Calculated mean nearest-neighbour distance and work function in films with (100) faces

The table lists mean nearest-neighbour distance and work function for 10 films with (100) faces. All values were calculated with PBEsol in VASP 6.6.1.

```json
[
  {"crystal": "InAg3Bi2(100)", "crystal structure": "–", "film": "7 Å, Bi at the surface", "mean nearest-neighbour distance (Å)": 2.85, "work function (eV)": 4.19},
  {"crystal": "Au3Bi(100)", "crystal structure": "Pmmn", "film": "9.1 Å", "mean nearest-neighbour distance (Å)": 2.81, "work function (eV)": 4.72},
  {"crystal": "Y3Ru(100)", "crystal structure": "Pnma", "film": "10.8 Å", "mean nearest-neighbour distance (Å)": 2.74, "work function (eV)": 2.83},
  {"crystal": "Nb3V2W3Si6Ge4(100)", "crystal structure": "–", "film": "12 Å, V at the surface", "mean nearest-neighbour distance (Å)": 2.62, "work function (eV)": 4.08},
  {"crystal": "Zr4As4C(100)", "crystal structure": "I4/mmm", "film": "7.0 Å", "mean nearest-neighbour distance (Å)": 2.46, "work function (eV)": 4.21},
  {"crystal": "V3Co2RuSi3(100)", "crystal structure": "Imm2", "film": "3.9 Å", "mean nearest-neighbour distance (Å)": 2.18, "work function (eV)": 4.46},
  {"crystal": "Ga2InB2P5(100)", "crystal structure": "I-4m2", "film": "5.4 Å", "mean nearest-neighbour distance (Å)": 2.15, "work function (eV)": 4.96},
  {"crystal": "Sn4SO7(100)", "crystal structure": "–", "film": "11 Å, S at the surface", "mean nearest-neighbour distance (Å)": 2.10, "work function (eV)": 5.70},
  {"crystal": "CoB(100)", "crystal structure": "Pnma", "film": "10.2 Å", "mean nearest-neighbour distance (Å)": 1.93, "work function (eV)": 4.42},
  {"crystal": "Li2AgF6(100)", "crystal structure": "P4_2/mnm", "film": "4.7 Å", "mean nearest-neighbour distance (Å)": 1.89, "work function (eV)": 8.49}
]
```

The mean nearest-neighbour distance and the work function tend to move in opposite directions in this table. One exception is Au3Bi(100). Its mean nearest-neighbour distance of 2.81 Å exceeds the 2.46 Å of Zr4As4C(100). Its work function, 4.72 eV, is nevertheless larger than the 4.21 eV of Zr4As4C(100). The mean nearest-neighbour distance ranges from 1.89 Å for Li2AgF6(100) to 2.85 Å for InAg3Bi2(100).